Crystals that contain indium: calculated band gaps

For 17 crystals that contain indium, the band gaps were determined by calculation. The method was AM05 and the code was SIESTA. All structures had been optimised with PBEsol before the present calculations. The mean atomic mass requires no calculation, as it is fixed by the chemical formula.

| crystal | mean atomic mass (u) | band gap (eV) |
|---|---|---|
| InAgBi (Imm2) | 144 | 0.00 |
| In4Au (C2/m) | 131 | 0.00 |
| GaInSb2 (P3m1) | 107 | 0.00 |
| InAgSe2 (I-42d) | 95 | 0.00 |
| GaInSe2 (P4/nbm) | 86 | 0.00 |
| GaIn2BAs4 (I-4) | 76 | 0.64 |
| In2SeS2 (Cc) | 75 | 1.54 |
| ZrInNi4 (F-43m) | 73 | 0.00 |
| Al2In2As3P (Pmm2) | 67 | 1.07 |
| In2O3 (R-3c) | 56 | 1.06 |
| YScInN3 (Imm2) | 48 | 1.08 |
| Al2GaIn3N6 (P31m) | 46 | 0.89 |
| Y4Sc3InN8 (P2/m) | 45 | 0.30 |
| Al3In2N5 (R-3m) | 38 | 1.76 |
| AlGa2InO6 (R3) | 38 | 2.60 |
| Al2GaInN4 (Cm) | 37 | 1.83 |
| Al5InN6 (P3m1) | 28 | 1.52 |

A larger band gap is, for the most part, accompanied by a lower mean atomic mass. In2SeS2 and Y4Sc3InN8 run counter to this tendency. The band gap of In2SeS2 (1.54 eV) exceeds that of Y4Sc3InN8 (0.30 eV), whereas the mean atomic mass of In2SeS2 (75 u) is higher than that of Y4Sc3InN8 (45 u). Averaged over the 6 crystals that contain aluminium, the band gap is 1.61 eV. For the other crystals the mean is 0.42 eV.